Let's start with the table. It has 14 films that contain oxygen, and the mean nearest-neighbour distance and surface energy for each come from calculations with MACE-MPA-0 in MACE.

| crystal | crystal structure | film | mean nearest-neighbour distance (Å) | surface energy (J/m²) |
|---|---|---|---|---|
| AlInHgO4(11-20) | R3m | 6.7 Å | 1.946 | 0.559 |
| TiO2(100) | rutile | 9.3 Å | 1.857 | 0.562 |
| LaClO(100) | P4/nmm | 6.1 Å | 2.550 | 0.777 |
| LiBiO3(11-20) | R-3c | 10.8 Å | 1.976 | 0.817 |
| SrCaTi2O6(100) | I-42m | 8.2 Å | 2.006 | 0.925 |
| AlGaO3(11-20) | R-3 | 9.9 Å | 1.863 | 1.557 |
| ScTaO4(001) | P2_1 | 15.4 Å | 2.007 | 1.540 |
| HfGeO4(001) | I4_1/a | 10.6 Å | 1.850 | 0.888 |
| TiNbO4(100) | P-42_1m | 7.2 Å | 1.905 | 0.651 |
| HfNbO4(010) | Pmmn | 3.6 Å | 1.953 | 0.861 |
| SiO2(100) | P4_32_12 | 12.6 Å | 1.594 | 1.786 |
| MgZnO2(110) | P4/mmm | 10.6 Å | 2.139 | 0.669 |
| La2LuYO6(010) | Cm | 5.7 Å | 2.214 | 1.042 |
| Ga2CO(11-20) | R3m | 6.6 Å | 1.927 | 0.837 |

If you try to match surface energy against mean nearest-neighbour distance, nothing systematic comes out here. For mean nearest-neighbour distance, the two ends are LaClO(100) at 2.550 Å and SiO2(100) at 1.594 Å.